The values below were calculated, not measured. They cover electron affinity, minimum direct gap and ionisation energy for 13 single layers and were obtained with HSE06 in VASP. The structures used here came from an earlier relaxation with PBEsol.

| crystal | electron affinity (eV) | minimum direct gap (eV) | ionisation energy (eV) |
|---|---|---|---|
| AuBr | 5.3 | 1.5 | 6.73 |
| Zr3Se2S4 | 5.0 | 1.6 | 6.44 |
| Mo3Se2S4 | 3.8 | 2.3 | 6.08 |
| ZnCdI4 | 3.6 | 3.3 | 6.78 |
| ZnGeI4 | 3.6 | 2.8 | 6.01 |
| HgBr2 | 4.4 | 3.3 | 7.77 |
| MgGeI4 | 3.1 | 3.3 | 6.22 |
| CdGeCl6 | 4.6 | 4.1 | 8.68 |
| Sc2CdSe4 | 3.7 | 2.2 | 5.82 |
| HfSnN2Cl2 | 5.1 | 3.5 | 7.81 |
| CaH2O2 | 1.0 | 5.1 | 6.09 |
| ZrPtSe4 | 4.7 | 1.1 | 5.37 |
| Sb2As2Te5S | 4.0 | 0.9 | 4.77 |

Where the ionisation energy was higher, the minimum direct gap was mostly larger too. Against this tendency, AuBr had a higher ionisation energy than ZnGeI4 (6.73 eV and 6.01 eV) but a smaller minimum direct gap (1.5 eV and 2.8 eV).